Table of elastic constant C33, maximum zone-centre phonon frequency without LO shift, Poisson's ratio and elastic constant C12 for crystals that contain tin

We consider 15 crystals that contain tin. Their elastic constant C33, maximum zone-centre phonon frequency without LO shift, Poisson's ratio and elastic constant C12 were computed in UPET at the PET-OMat-S level and are listed below.

```
crystal,structure,C33 (GPa),"max. phonon at Γ, no LO shift (cm⁻¹)",Poisson's ratio,C12 (GPa)
GeSnTeSe,P4/mmm,132,97.6,0.271,51.2
NdSn2Pb,P4/mmm,61,119.4,0.377,41.6
InAuSn2,P-3m1,28,126.5,0.394,33.4
Ag2Au3Pd4Sn3,P-3m1,141,146.1,0.446,91.8
SrPtSn3,I4mm,86,174.4,0.372,46.1
CoAgSn2,P-3m1,124,200.3,0.346,67.8
Co5AuSn6,P-3m1,179,207.8,0.332,64.6
Cu2SnBi,P-6m2,111,211.8,0.331,63.0
Ni3CuAu2Sn6,P-3m1,163,241.7,0.323,74.1
Zn2GeSnAs4,I-4,85,243.5,0.250,40.1
InNi9Sn2,P-6m2,207,250.6,0.417,110.0
Y2MgAu2Sn,P3m1,72,252.3,0.347,77.3
Mg2PtSn,P6_3/mmc,149,300.2,0.325,107.6
CsLaSn2S6,P4/mmm,110,302.9,0.312,51.2
SnPbSbN,P3m1,60,430.8,0.402,40.1
```

Of all entries, Ag2Au3Pd4Sn3 has the highest Poisson's ratio (0.446). At the other end stands Zn2GeSnAs4, with 0.250. No clear connection between the elastic constant C33 and the Poisson's ratio can be seen here. In elastic constant C33, SrPtSn3 and Zn2GeSnAs4 are nearly alike, at 86 GPa and 85 GPa. In Poisson's ratio they differ clearly, at 0.372 and 0.250.